For this table we calculated the mean nearest-neighbour distance and density of 8 crystals of space group P1, using r2SCAN as implemented in the unnamed code.

| crystal | mean nearest-neighbour distance (Å) | density (g/cm³) |
|---|---|---|
| Si2GeSnO8 | 1.675 | 3.43 |
| SiSn3Se7S | 2.402 | 4.38 |
| Ge3Se5O | 2.179 | 4.54 |
| YInSiGeO7 | 1.768 | 4.86 |
| Zn6Te2Se3S | 2.479 | 5.81 |
| TaNbSe5 | 2.518 | 5.90 |
| Y5In3O12 | 2.181 | 6.11 |
| HfZn3AlGa2 | 2.745 | 7.24 |

- There is a general trend in the table for the mean nearest-neighbour distance to be larger where the density is higher.
- One exception is YInSiGeO7. Its density is higher than that of SiSn3Se7S (4.86 g/cm³ against 4.38 g/cm³), yet its mean nearest-neighbour distance is smaller (1.768 Å against 2.402 Å).
- Averaged over the 3 crystals that contain silicon, the density is 4.22 g/cm³. For the remaining crystals it is 5.92 g/cm³.
- Among the crystals in the table, HfZn3AlGa2 has the highest density at 7.24 g/cm³, and Si2GeSnO8 has the lowest at 3.43 g/cm³.